For 12 crystals that contain sodium, we calculated the effective electron mass, mean nearest-neighbour distance, density and formation energy with r2SCAN, using GPAW. The results are collected in the table below. The calculations do not establish that all of these crystals can be made, and a few of them exist only on paper.

```
crystal,electron mass (mₑ),mean nearest-neighbour distance (Å),density (g/cm³),formation energy (eV/atom)
NaTlS2 (R-3m),0.41,2.7697,5.4,-0.7206
Na2HgSe2 (I4/mmm),0.30,2.6686,4.5,-0.8780
Na3Sb (P6_3/mmc),0.12,3.1179,2.7,-0.5709
Rb3NaH4 (C2),0.53,2.7235,2.5,-0.2253
Na12Zn2SeS7 (P3m1),0.29,2.6060,2.5,-1.2532
NaNO2 (Imm2),2.68,1.5541,2.2,-0.9205
NaCdSb (P4/nmm),0.21,3.0337,5.2,-0.4253
NaSrCO3F (P-6m2),0.66,1.8046,2.9,-2.4915
NaLiMg2F6 (Amm2),0.58,2.0148,3.1,-3.4664
NaLi2P (Heusler),0.32,2.7034,1.9,-0.6580
Na2Li2SeS (R3m),0.32,2.6991,2.2,-1.3023
NaTlO2 (R-3m),0.26,2.3403,8.0,-1.2251
```

The highest formation energy belongs to Rb3NaH4, at -0.2253 eV/atom. The lowest belongs to NaLiMg2F6, at -3.4664 eV/atom. The formation energy and the mean nearest-neighbour distance broadly follow each other in this table: where one is higher, the other is mostly larger.

Compare NaNO2 and Na2Li2SeS: NaNO2 has a higher formation energy, -0.9205 eV/atom against -1.3023 eV/atom, and still its mean nearest-neighbour distance of 1.5541 Å is smaller than the 2.6991 Å of Na2Li2SeS. Splitting the table helps here: 3 crystals contain lithium, with a mean formation energy of -1.8089 eV/atom, while the other crystals average -0.9678 eV/atom.